### Calculated values of mean nearest-neighbour distance, elastic constant C44, Young's modulus and Debye temperature for elemental crystals

This table gives the mean nearest-neighbour distance, elastic constant C44, Young's modulus and Debye temperature of 13 elemental crystals. All values were calculated with EAM using LAMMPS.

```json
[
  {"crystal": "Ru", "structure": "fcc", "mean nearest-neighbour distance (Å)": 2.725, "C44 (GPa)": 235.28, "Young's modulus (GPa)": 516.42, "elastic Debye temperature (K)": 573.6},
  {"crystal": "Mo", "structure": "bcc", "mean nearest-neighbour distance (Å)": 2.728, "C44 (GPa)": 113.22, "Young's modulus (GPa)": 320.43, "elastic Debye temperature (K)": 463.0},
  {"crystal": "Ta", "structure": "bcc", "mean nearest-neighbour distance (Å)": 2.860, "C44 (GPa)": 82.33, "Young's modulus (GPa)": 182.95, "elastic Debye temperature (K)": 257.9},
  {"crystal": "Co", "structure": "fcc", "mean nearest-neighbour distance (Å)": 2.509, "C44 (GPa)": 99.07, "Young's modulus (GPa)": 161.44, "elastic Debye temperature (K)": 391.5},
  {"crystal": "W", "structure": "bcc", "mean nearest-neighbour distance (Å)": 2.741, "C44 (GPa)": 160.88, "Young's modulus (GPa)": 405.91, "elastic Debye temperature (K)": 378.9},
  {"crystal": "Mg", "structure": "P6_3/mmc", "mean nearest-neighbour distance (Å)": 3.178, "C44 (GPa)": 14.37, "Young's modulus (GPa)": 47.80, "elastic Debye temperature (K)": 379.1},
  {"crystal": "Ti", "structure": "P6/mmm", "mean nearest-neighbour distance (Å)": 2.725, "C44 (GPa)": 15.06, "Young's modulus (GPa)": 87.98, "elastic Debye temperature (K)": 346.3},
  {"crystal": "Zr", "structure": "fcc", "mean nearest-neighbour distance (Å)": 3.204, "C44 (GPa)": 45.98, "Young's modulus (GPa)": 75.39, "elastic Debye temperature (K)": 242.2},
  {"crystal": "Re", "structure": "hcp", "mean nearest-neighbour distance (Å)": 2.740, "C44 (GPa)": 158.81, "Young's modulus (GPa)": 441.64, "elastic Debye temperature (K)": 385.1},
  {"crystal": "Au", "structure": "P6_3/mmc", "mean nearest-neighbour distance (Å)": 2.880, "C44 (GPa)": 22.45, "Young's modulus (GPa)": 79.49, "elastic Debye temperature (K)": 158.5},
  {"crystal": "Zr", "structure": "hcp", "mean nearest-neighbour distance (Å)": 3.188, "C44 (GPa)": 30.61, "Young's modulus (GPa)": 83.63, "elastic Debye temperature (K)": 255.2},
  {"crystal": "Au", "structure": "hcp", "mean nearest-neighbour distance (Å)": 2.876, "C44 (GPa)": 21.73, "Young's modulus (GPa)": 80.80, "elastic Debye temperature (K)": 159.9},
  {"crystal": "Ru", "structure": "hcp", "mean nearest-neighbour distance (Å)": 2.652, "C44 (GPa)": 199.76, "Young's modulus (GPa)": 506.53, "elastic Debye temperature (K)": 551.1}
]
```

Ru (fcc) has the highest Young's modulus in the table, at 516.42 GPa, while the lowest Young's modulus, 47.80 GPa, belongs to Mg. Looking at the Young's moduli and elastic constants C44 together, a higher Young's modulus is mostly accompanied by a higher elastic constant C44. The tendency does not hold for Ti and Zr (fcc). The Young's modulus of Ti is higher (87.98 GPa, against 75.39 GPa for Zr (fcc)). Its elastic constant C44 is lower (15.06 GPa, against 45.98 GPa).